## Calculated band gaps for crystals that contain copper

13 crystals that contain copper were calculated with r2SCAN+rVV10 in the unnamed code. The table gives their band gaps. Mean atomic mass comes from the formula, not from the calculations.

<table>
<tr><th>crystal</th><th>structure</th><th>mean atomic mass (u)</th><th>band gap (eV)</th></tr>
<tr><td>YCu</td><td>CsCl type</td><td>76</td><td>0.00</td></tr>
<tr><td>Al2Cu</td><td>P4/mmm</td><td>39</td><td>0.00</td></tr>
<tr><td>CuF2</td><td>CdCl2 type</td><td>34</td><td>0.00</td></tr>
<tr><td>Al2Cu</td><td>I4/mcm</td><td>39</td><td>0.00</td></tr>
<tr><td>CuI</td><td>R-3m</td><td>95</td><td>0.07</td></tr>
<tr><td>Cu2ZnSnS4</td><td>I-42m</td><td>55</td><td>0.34</td></tr>
<tr><td>CuInS2</td><td>chalcopyrite</td><td>61</td><td>0.36</td></tr>
<tr><td>CuCl2</td><td>C2/m</td><td>45</td><td>0.69</td></tr>
<tr><td>CuF2</td><td>P2_1/c</td><td>34</td><td>0.70</td></tr>
<tr><td>CuI</td><td>Cmcm</td><td>95</td><td>1.31</td></tr>
<tr><td>YCuF4</td><td>I-4</td><td>38</td><td>1.75</td></tr>
<tr><td>YCuCl4</td><td>I-4</td><td>49</td><td>2.18</td></tr>
<tr><td>Ba2CuO2Br</td><td>R-3m</td><td>75</td><td>2.49</td></tr>
</table>

Knowing the band gap of an entry says little about its mean atomic mass in this table.